**Single layers that contain selenium: mean nearest-neighbour distance, in-plane Young's modulus and minimum direct gap**

This table holds calculated mean nearest-neighbour distance, in-plane Young's modulus and minimum direct gap for 8 single layers that contain selenium. The calculations used WC as implemented in SIESTA.

| crystal | mean nearest-neighbour distance (Å) | in-plane Young's modulus (N/m) | minimum direct gap (eV) |
|---|---|---|---|
| PbSe | 2.829 | 53.38 | 1.30 |
| TiSeS | 2.478 | 70.40 | 0.80 |
| BiSbTeSe2 | 2.920 | 59.85 | 1.22 |
| InSbTeSe2 | 2.834 | 56.85 | 1.17 |
| GeSe | 2.549 | 46.57 | 1.04 |
| MoTeSe | 2.617 | 96.76 | 1.33 |
| WTeSe | 2.625 | 108.48 | 1.44 |
| MoSeS | 2.455 | 119.23 | 1.65 |

A larger minimum direct gap mostly goes with a higher in-plane Young's modulus in this table. One case against the trend: for PbSe the minimum direct gap is 1.30 eV and the in-plane Young's modulus is 53.38 N/m, for TiSeS the minimum direct gap is 0.80 eV and the in-plane Young's modulus is 70.40 N/m. The larger minimum direct gap here comes with the lower in-plane Young's modulus. MoSeS has the highest in-plane Young's modulus in the table (119.23 N/m), and GeSe has the lowest in-plane Young's modulus (46.57 N/m).